# Phosphorus vacancies compared by defect formation energy and maximum shift of a host atom

Calculated values of defect formation energy and maximum shift of a host atom are tabulated for 19 phosphorus vacancies. The method is MACE-MPA-0 and the program MACE.

```
crystal    crystal structure                                               defect  defect formation energy (eV)  max. shift of a host atom (Å)
GaInSbP                 P3m1                          P vacancy, cell of 35 atoms                          0.88                          2.532
BaPd2AsP              P4/mmm                          P vacancy, cell of 29 atoms                          1.27                          0.137
Ga4PN3                 P-43m                          P vacancy, cell of 63 atoms                          1.37                          0.253
Si3P4                  I-43d                          P vacancy, cell of 27 atoms                          1.43                          0.215
Al2PN                    R3m                          P vacancy, cell of 27 atoms                          1.68                          0.359
GaIn2P3                 P3m1  P vacancy (next to 1 Ga and 3 In), cell of 23 atoms                          1.84                          0.352
GaIn2SbP2               P3m1            P vacancy (site 4 of 4), cell of 35 atoms                          1.98                          0.788
AlGaSbP                 P3m1                          P vacancy, cell of 35 atoms                          2.18                          1.865
RuP4                     P-1            P vacancy (site 6 of 6), cell of 29 atoms                          2.18                          0.378
AlIn3AsP3                R3m                          P vacancy, cell of 31 atoms                          2.25                          0.473
TiOsP                  P-62m  P vacancy (next to 6 Os and 3 Ti), cell of 26 atoms                          2.28                          0.202
AlInSbP                P-4m2           P vacancy (next to 4 Al), cell of 31 atoms                          3.08                          0.484
Ru2SbP                Pmn2_1                          P vacancy, cell of 31 atoms                          3.11                          0.153
GaAlP2                   R3m  P vacancy (next to 3 Al and 1 Ga), cell of 27 atoms                          3.13                          0.525
TaNbP2                    Cm            P vacancy (site 2 of 6), cell of 35 atoms                          3.26                          0.044
Al2AsP                 P-4m2                          P vacancy, cell of 31 atoms                          3.60                          0.304
Al3As2P                   Cc                          P vacancy, cell of 35 atoms                          3.62                          0.311
B3AsP2                  P3m1            P vacancy (site 1 of 2), cell of 23 atoms                          3.86                          0.420
LaYP2O8                I-4m2            P vacancy (site 1 of 2), cell of 35 atoms                         12.00                          1.578
```

The P vacancy in GaInSbP has the largest maximum shift of a host atom in the table (2.532 Å) and the P vacancy in TaNbP2 the smallest (0.044 Å). The maximum shift of a host atom does not follow the defect formation energy in any evident way in these data.

Energies are given for neutral defects, taking the pure elements as the source and sink of atoms.